**Calculated volume per atom and density of crystals of four elements**

The table lists the volume per atom and density of 10 crystals of four elements, as calculated with PET-OMat-S in UPET 0.3.1. The mean atomic mass column is obtained from the formula alone, not from the calculations.

| crystal | volume per atom (Å³) | density (g/cm³) | mean atomic mass (u) |
|---|---|---|---|
| AlGaIn2S6 (P-6m2) | 21.441 | 4.017 | 51.9 |
| Li2AlGaSe4 (Pc) | 23.871 | 3.708 | 53.3 |
| LaRu2SbO6 (R3) | 12.440 | 7.459 | 55.9 |
| WSi2GeO8 (C2/m) | 9.492 | 6.423 | 36.7 |
| TiTl2AgF6 (Fm-3m) | 17.710 | 6.362 | 67.8 |
| Ga2In2As3P (Cm) | 25.971 | 4.994 | 78.1 |
| CoNiRu2Si8 (Cm) | 13.883 | 5.427 | 45.4 |
| Al2Ga3Sb4As (Cm) | 28.703 | 4.773 | 82.5 |
| BaHfAl2O6 (R3) | 11.533 | 6.707 | 46.6 |
| MgZn3Se2S2 (Pm) | 22.641 | 4.057 | 55.3 |

- A tendency can be seen for the volume per atom to be smaller in crystals whose density is higher.
- An exception is found for Ga2In2As3P and AlGaIn2S6: the density of Ga2In2As3P is higher (4.994 g/cm³ against 4.017 g/cm³), yet its volume per atom is larger (25.971 Å³ against 21.441 Å³).
- Although the volume per atom of Ga2In2As3P is the larger one, Ga2In2As3P has the higher density. The explanation lies in the mean atomic mass, which is 78.1 u for Ga2In2As3P and 51.9 u for AlGaIn2S6. Density being mass per volume, the heavier atoms more than make up for the extra room.